The electron affinity, ionisation energy and minimum direct gap of films that contain tellurium

For this report I calculated the electron affinity, ionisation energy and minimum direct gap of 13 films that contain tellurium, using r2SCAN in the unnamed plane-wave code, and the results are gathered in the table below. The crystal structures had already been relaxed with PBEsol before these calculations were done.

```
crystal            crystal structure    film  electron affinity (eV)  ionisation energy (eV)  minimum direct gap (eV)
WTeO6(10-10)                     R-3   7.3 Å                   6.812                     8.2                    1.396
In4Te3O3(010)                     Cm   8.3 Å                   4.530                     5.7                    1.284
Ag2Te(010)                    P2_1/c   6.6 Å                   4.307                     5.0                    0.682
Ge4Sn2Te3Se3(010)                 Cm   6.3 Å                   4.169                     4.8                    0.835
GeSnSb2Te5(010)                   Cm  12.2 Å                   3.976                     4.5                    0.604
ScGe2SbTe5(010)                   Cm  11.9 Å                   3.895                     4.8                    0.923
Pb3TeSeS(11-20)                 P3m1  10.9 Å                   3.866                     4.7                    1.011
GeTe2O6(010)                  P2_1/c   6.9 Å                   3.845                     6.9                    3.082
Pb4TeSe2S(110)                  P4mm  15.4 Å                   3.792                     4.4                    0.665
Ge2BiSbTe5(010)                   Cm   6.1 Å                   3.760                     4.5                    0.748
Zn5Te2S3(100)                     C2   4.5 Å                   3.664                     6.2                    2.536
ZnHg4Te4Se(11-20)                R3m   4.5 Å                   3.621                     5.3                    1.673
CdTe(110)                zinc blende   9.2 Å                   3.603                     5.5                    1.920
```

Of the crystals in the table, GeTe2O6(010) has the largest minimum direct gap (3.082 eV) and GeSnSb2Te5(010) has the smallest minimum direct gap (0.604 eV). Crystals whose minimum direct gap is larger mostly turn out to have a higher ionisation energy as well.

One exception concerns Pb3TeSeS(11-20) and Ag2Te(010). The minimum direct gap is larger for Pb3TeSeS(11-20) (1.011 eV) than for Ag2Te(010) (0.682 eV), while the ionisation energy of Pb3TeSeS(11-20), at 4.7 eV, is lower than that of Ag2Te(010), at 5.0 eV. A further exception is found with Zn5Te2S3(100) and WTeO6(10-10). Here Zn5Te2S3(100) has the larger minimum direct gap (2.536 eV against 1.396 eV), yet its ionisation energy is lower than that of WTeO6(10-10) (6.2 eV against 8.2 eV).